Calculations with r2SCAN in VASP gave the effective electron mass, minimum direct gap and volume per atom shown here for 8 crystals of space group R-3m.

```
crystal  electron mass (mₑ)  minimum direct gap (eV)  volume per atom (Å³)
LiN3                    1.6                    4.549                10.789
NaN3                    1.5                    4.872                14.185
KN3                     1.0                    4.978                20.263
RbNbN2                  0.5                    1.545                14.620
B6P                     0.4                    2.751                 8.715
AlAuS2                  0.3                    2.482                19.330
KBiS2                   0.3                    2.102                27.241
Ge2C3                   0.2                    0.381                10.909
```

The data give no consistent trend of effective electron mass with volume per atom. Across the table, the volume per atom ranges from 8.715 Å³ for B6P to 27.241 Å³ for KBiS2.